For 9 films that contain silicon I computed density of states near the Fermi level and work function at the PBEsol level in SIESTA 5.4.2. The table gives the values. The geometries had been relaxed with PBE before I ran these calculations.

```json
[
  {"crystal": "Ta6SiC5(100)", "crystal structure": "–", "film": "10 Å, Ta at the surface", "DOS within 0.2 eV of the Fermi level (states/eV per atom)": 0.366, "work function (eV)": 3.790},
  {"crystal": "Ni2SiGe(010)", "crystal structure": "P2_1/m", "film": "6.8 Å", "DOS within 0.2 eV of the Fermi level (states/eV per atom)": 0.442, "work function (eV)": 4.493},
  {"crystal": "HfTiSi2(010)", "crystal structure": "P2_1/m", "film": "9.3 Å", "DOS within 0.2 eV of the Fermi level (states/eV per atom)": 0.481, "work function (eV)": 3.568},
  {"crystal": "TiSi2(001)", "crystal structure": "Cmcm", "film": "5.4 Å", "DOS within 0.2 eV of the Fermi level (states/eV per atom)": 0.504, "work function (eV)": 4.327},
  {"crystal": "CoSi2(111)", "crystal structure": "fluorite", "film": "15.5 Å", "DOS within 0.2 eV of the Fermi level (states/eV per atom)": 0.482, "work function (eV)": 5.062},
  {"crystal": "Ta2Si(101)", "crystal structure": "I4/mcm", "film": "3.9 Å", "DOS within 0.2 eV of the Fermi level (states/eV per atom)": 0.861, "work function (eV)": 4.049},
  {"crystal": "MoSiC2(11-20)", "crystal structure": "R3m", "film": "9.3 Å", "DOS within 0.2 eV of the Fermi level (states/eV per atom)": 0.463, "work function (eV)": 4.505},
  {"crystal": "TiMoSi4(110)", "crystal structure": "F222", "film": "4.1 Å", "DOS within 0.2 eV of the Fermi level (states/eV per atom)": 0.487, "work function (eV)": 3.979},
  {"crystal": "HfTiSi2Ge2(100)", "crystal structure": "C2", "film": "8.8 Å", "DOS within 0.2 eV of the Fermi level (states/eV per atom)": 0.492, "work function (eV)": 3.984}
]
```

No clear connection between the work function and the density of states near the Fermi level shows up in these results. The highest density of states near the Fermi level in the table belongs to Ta2Si(101) (0.861 states/eV per atom), the lowest to Ta6SiC5(100) (0.366 states/eV per atom).